**Densities of states at the Fermi level in a set of crystals that contain platinum**

Calculations with LDA in VASP 6.6.1 provide the densities of states at the Fermi level of 6 crystals that contain platinum, which are given in the table below. All structures were first relaxed with PBE, and the calculations were then performed on them. The mean atomic mass is included for reference. It is derived from the formula, not from the calculations.

```
crystal     structure  mean atomic mass (u)  DOS at the Fermi level (states/eV per atom)
Mn6PtIr         P-6m2                  89.6                                          0.7
FeCoPt2        P4/mmm                 126.2                                          0.9
NiPtSi2        Pmc2_1                  77.5                                          0.2
PtIr3Si3Ge         Pm                 116.1                                          0.2
Pt4C            Pm-3m                 158.5                                          1.1
Ni3PtSi3Ge         Pm                  66.0                                          0.3
```

For the 3 crystals that contain silicon, the density of states at the Fermi level averages 0.2 states/eV per atom, against 0.9 states/eV per atom for the other crystals. A tendency can be seen in the table: a higher mean atomic mass mostly comes with a higher density of states at the Fermi level. Not every pair follows this pattern. For PtIr3Si3Ge the mean atomic mass is 116.1 u and for Ni3PtSi3Ge it is 66.0 u, so PtIr3Si3Ge has the higher mean atomic mass, yet the density of states at the Fermi level of PtIr3Si3Ge, 0.2 states/eV per atom, is lower than the 0.3 states/eV per atom of Ni3PtSi3Ge.